For this exercise I calculated the outward shift of the neighbours and maximum shift of a host atom of 10 carbon vacancies in crystals that contain carbon with SevenNet-0, running SevenNet, and collected the results in the table below.

\begin{tabular}{lrrrr}
\hline
crystal & crystal structure & defect & mean outward shift of neighbours (Å) & max. shift of a host atom (Å) \\
\hline
Hf2SnC & P6\_3/mmc & C vacancy, cell of 31 atoms & 0.04 & 0.04 \\
NbC & rock salt & C vacancy, cell of 31 atoms & 0.11 & 0.11 \\
VSiC2 & P3m1 & C vacancy (site 4 of 6), cell of 47 atoms & -0.08 & 0.23 \\
Si7SnC8 & Cm & C vacancy (site 5 of 8), cell of 31 atoms & 0.20 & 0.34 \\
NbSi5C6 & P3m1 & C vacancy (site 2 of 6), cell of 47 atoms & 0.04 & 0.04 \\
TiSi3C4 & P3m1 & C vacancy (site 3 of 4), cell of 31 atoms & 0.12 & 0.25 \\
Zr3TiWC5 & R3m & C vacancy (site 5 of 5), cell of 29 atoms & 0.10 & 0.17 \\
SiC & I-4m2 & C vacancy, +1\% biaxial strain in the (001) plane, cell of 31 atoms & 0.04 & 0.04 \\
Si2SnC3 & Imm2 & C vacancy (4-fold site), cell of 29 atoms & 0.24 & 0.24 \\
C & diamond & C vacancy, cell of 53 atoms & 0.23 & 0.23 \\
\hline
\end{tabular}

Crystals with a larger outward shift of the neighbours mostly have a larger maximum shift of a host atom as well. Not every pair fits. The maximum shift of a host atom of the C vacancy in NbC is smaller than that of the C vacancy in VSiC2 (0.11 Å against 0.23 Å), although the outward shift of the neighbours of the C vacancy in NbC is larger (0.11 Å against -0.08 Å). The C vacancy in Si2SnC3 and the C vacancy in Si7SnC8 likewise go against the trend. I get 0.24 Å and 0.20 Å for the outward shift of the neighbours of the C vacancy in Si2SnC3 and the C vacancy in Si7SnC8, so the C vacancy in Si2SnC3 has the larger outward shift of the neighbours. Its maximum shift of a host atom, however, is smaller: 0.24 Å for the C vacancy in Si2SnC3 and 0.34 Å for the C vacancy in Si7SnC8. The outward shift of the neighbours ranges from -0.08 Å for the C vacancy in VSiC2 up to 0.24 Å for the C vacancy in Si2SnC3.